## Properties of films with (001) faces: density of states near the Fermi level and work function

Listed here are 8 films with (001) faces with their density of states near the Fermi level and work function. The values were calculated with BLYP, using VASP 6.6.1. Before these calculations, the structures were relaxed with PBEsol.

| crystal | crystal structure | film | DOS within 0.2 eV of the Fermi level (states/eV per atom) | work function (eV) |
|---|---|---|---|---|
| CoCuAg(001) | – | 11 Å, Ag at the surface | 0.842 | 4.437 |
| TiN(001) | rock salt | 8.4 Å | 0.542 | 2.534 |
| CoCu2(001) | – | 11 Å, Cu at the surface | 0.896 | 4.341 |
| TaB(001) | – | 8 Å, Ta at the surface | 0.256 | 3.405 |
| Ta3Mo2B5(001) | – | 8 Å, Mo at the surface | 0.575 | 3.784 |
| HfSi2(001) | Cmcm | 9.1 Å | 0.357 | 3.999 |
| FeB(001) | Pnma | 7.9 Å | 0.687 | 4.426 |
| Ta3W2B5(001) | – | 8 Å, W at the surface | 0.582 | 3.914 |

Of the crystals listed, CoCu2(001) has the highest density of states near the Fermi level, at 0.896 states/eV per atom, and TaB(001) the lowest, at 0.256 states/eV per atom. On the whole, the density of states near the Fermi level is higher where the work function is larger. One exception is HfSi2(001): its work function of 3.999 eV is larger than the 3.784 eV of Ta3Mo2B5(001), but its density of states near the Fermi level, 0.357 states/eV per atom, is lower than that of Ta3Mo2B5(001), 0.575 states/eV per atom.